Computed elastic constant C44 and Debye temperature: crystals of four elements

Using tblite with GFN1-xTB, we computed elastic constant C44 and Debye temperature for 19 crystals of four elements. The values follow. Such calculations do not establish that each crystal can be made, and some of them exist only on paper.

| crystal | structure | C44 (GPa) | elastic Debye temperature (K) |
|---|---|---|---|
| Si4GePbN8 | F-43m | 151.72 | 724.46 |
| Al3Ga2AsP4 | R3m | 32.00 | 402.51 |
| Al8As4P3N | R3m | 26.49 | 375.43 |
| MgGa4CdO8 | F-43m | 46.66 | 349.74 |
| Al4SbAsP2 | I-42m | 37.03 | 348.66 |
| AlGa3SbP3 | R3m | 28.53 | 325.36 |
| Al4Ga2As5P | P3m1 | 24.47 | 324.54 |
| Al2InAsP2 | I-4m2 | 37.84 | 316.91 |
| Al2GaIn4P7 | R3m | 25.67 | 310.50 |
| Al2Ga3As4P | R3m | 27.22 | 309.87 |
| AlGa7As6N2 | R3 | 35.68 | 308.02 |
| AlGaIn4P6 | P3m1 | 22.39 | 299.74 |
| Ga6SbAs2P3 | P3m1 | 24.46 | 291.78 |
| GaInAsP | P3m1 | 21.79 | 268.95 |
| Al3Ga3SbAs5 | P3m1 | 22.51 | 261.72 |
| GaIn2AsP2 | I-4m2 | 26.47 | 254.11 |
| Ga5InSbAs5 | P3m1 | 19.64 | 246.05 |
| AlIn5As2P4 | P3m1 | 16.59 | 244.22 |
| Al2Ga4SbAs5 | P3m1 | 20.95 | 232.82 |

Crystals whose elastic constant C44 is higher tend to have a higher Debye temperature as well. An exception: Al2InAsP2 has the higher elastic constant C44 (37.84 GPa against 26.49 GPa for Al8As4P3N) but a lower Debye temperature (316.91 K against 375.43 K).

Compared with Al4Ga2As5P, AlGa7As6N2 too has a higher elastic constant C44 (35.68 GPa to 24.47 GPa) and yet a lower Debye temperature (308.02 K to 324.54 K). With 724.46 K, Si4GePbN8 tops the table in Debye temperature. At the bottom is Al2Ga4SbAs5, with 232.82 K.